### Table of formation energy, effective electron mass, effective hole mass and band gap: crystals of space group C222 that contain arsenic

For 12 crystals of space group C222 that contain arsenic, formation energy, effective electron mass, effective hole mass and band gap were calculated with PBEsol in VASP, and the table gives the results.

```
crystal       formation energy (eV/atom)  electron mass (mₑ)  hole mass (mₑ)  band gap (eV)
Al2InAs3                          -0.347               0.081           0.174            1.0
Al3SbAs2                          -0.301               0.150           0.212            0.8
In6AsP5                           -0.200               0.033           0.084            0.4
B6SbAsP4                          -0.159               0.339           0.268            0.7
Al5InSb2As4                       -0.264               0.105           0.207            0.9
Al3AsP2                           -0.523               0.302           0.304            1.2
AlIn2As3                          -0.268               0.028           0.067            0.3
AlGaIn4As2P4                      -0.265               0.058           0.125            0.6
Al4GaInAs6                        -0.367               0.080           0.181            1.1
Al6AsP5                           -0.548               0.307           0.325            1.3
Al2SbAs                           -0.254               0.206           0.205            1.0
Al6BiSbAs4                        -0.254               0.100           0.169            0.8
```

Crystals with a larger band gap mostly have a larger effective hole mass as well. Al2InAs3 and B6SbAsP4 go against this tendency. The band gap of Al2InAs3 is 1.0 eV and that of B6SbAsP4 is 0.7 eV, but the effective hole mass of Al2InAs3, 0.174 mₑ, is smaller than that of B6SbAsP4, 0.268 mₑ. At the ends of the band gap range stand AlIn2As3, with 0.3 eV, and Al6AsP5, with 1.3 eV.